Calculated Drude plasma energy and mean nearest-neighbour distance of crystals that contain gold

This table gives calculated Drude plasma energy and mean nearest-neighbour distance for 9 crystals that contain gold. The calculations used PBE and were run in SIESTA. The mean atomic mass is set by the formula alone, not by the calculations.

| crystal | structure | mean atomic mass (u) | Drude plasma energy (eV) | mean nearest-neighbour distance (Å) |
|---|---|---|---|---|
| AuPt | R-3m | 196 | 6.681 | 2.853 |
| AuPt | P4/mmm | 196 | 6.732 | 2.827 |
| AuW | CsCl type | 190 | 5.865 | 2.797 |
| LuAu | CsCl type | 186 | 5.837 | 3.053 |
| BaAu2 | P6/mmm | 177 | 4.243 | 3.058 |
| AgAu | P4/mmm | 152 | 8.605 | 2.928 |
| YAu | CsCl type | 143 | 5.313 | 3.107 |
| ZnAu | CsCl type | 131 | 9.492 | 2.728 |
| MgAu | CsCl type | 111 | 8.778 | 2.864 |

- Ordering the crystals by rising Drude plasma energy puts them roughly in order of falling mean nearest-neighbour distance.
- Compare AgAu and AuW. The Drude plasma energy is 8.605 eV for AgAu and 5.865 eV for AuW, so AgAu has the higher Drude plasma energy. Still, its mean nearest-neighbour distance of 2.928 Å is larger than the 2.797 Å of AuW.
- Another exception is MgAu compared with AuPt (P4/mmm). Its Drude plasma energy is higher, 8.778 eV against 6.732 eV. Its mean nearest-neighbour distance, at 2.864 Å, is nonetheless larger than that of AuPt (P4/mmm), at 2.827 Å.
- The range of Drude plasma energy runs from 4.243 eV for BaAu2 up to 9.492 eV for ZnAu.